This table holds formation energy and density of states near the Fermi level for 12 crystals of space group P3m1. The calculations used r2SCAN+rVV10 as implemented in VASP. The column with mean atomic mass needs no calculation. The formula fixes it.

| crystal | formation energy (eV/atom) | mean atomic mass (u) | DOS within 0.2 eV of the Fermi level (states/eV per atom) |
|---|---|---|---|
| NbWSeS3 | -1.00 | 75.3 | 0.442 |
| NbReSe2S2 | -0.72 | 83.5 | 0.704 |
| NbSnSeS3 | -0.68 | 64.5 | 0.536 |
| TiTaNb2C2 | -0.63 | 73.1 | 0.612 |
| AlBPN | -0.40 | 20.7 | 0.126 |
| CoNiRuSi6 | -0.37 | 43.0 | 0.311 |
| AlBAsN | -0.35 | 31.7 | 0.102 |
| ScBN2 | -0.28 | 20.9 | 0.061 |
| MoSnTe4 | -0.02 | 120.8 | 0.550 |
| Zr2Ge2SnC | 0.21 | 76.4 | 0.515 |
| SiSn3C2 | 0.46 | 68.0 | 0.270 |
| SiGe5C2 | 1.01 | 51.9 | 0.262 |

The mean atomic mass and the density of states near the Fermi level mostly go together: a higher mean atomic mass usually means a higher density of states near the Fermi level. Not all crystals follow this. NbWSeS3 has a higher mean atomic mass than NbSnSeS3, 75.3 u against 64.5 u. Its density of states near the Fermi level, 0.442 states/eV per atom, is still lower than the 0.536 states/eV per atom of NbSnSeS3. Of all crystals here, NbReSe2S2 has the highest density of states near the Fermi level (0.704 states/eV per atom) and ScBN2 the lowest density of states near the Fermi level (0.061 states/eV per atom).